# Debye temperature, bulk modulus, heat capacity at 300 K and minimum optical phonon frequency of crystals of two elements

For 6 crystals of two elements, the Debye temperature, bulk modulus, heat capacity at 300 K and minimum optical phonon frequency were calculated with r2SCAN in VASP 6.6.1, and the results are collected in the table.

<table>
<tr><th>crystal</th><th>structure</th><th>elastic Debye temperature (K)</th><th>bulk modulus (GPa)</th><th>isobaric heat capacity at 300 K (J/(K·mol of atoms))</th><th>min. optical phonon at Γ (cm⁻¹)</th></tr>
<tr><td>NbPt</td><td>Pmma</td><td>361.6</td><td>247.8</td><td>24.83</td><td>84.3</td></tr>
<tr><td>SiTe2</td><td>I-42d</td><td>161.4</td><td>17.5</td><td>23.08</td><td>46.8</td></tr>
<tr><td>ZrS2</td><td>Fd-3m</td><td>330.5</td><td>44.5</td><td>22.72</td><td>59.7</td></tr>
<tr><td>CaSi2</td><td>P4_332</td><td>389.8</td><td>69.5</td><td>22.44</td><td>74.3</td></tr>
<tr><td>Si3Pb</td><td>Fmm2</td><td>304.6</td><td>63.0</td><td>21.66</td><td>85.3</td></tr>
<tr><td>TiN</td><td>P6_3/mmc</td><td>713.8</td><td>237.8</td><td>18.68</td><td>274.1</td></tr>
</table>

There is a tendency for a higher bulk modulus to go with a higher Debye temperature. The trend does not hold everywhere. Compared with CaSi2, NbPt has a higher bulk modulus (247.8 GPa against 69.5 GPa), but its Debye temperature is lower (361.6 K against 389.8 K).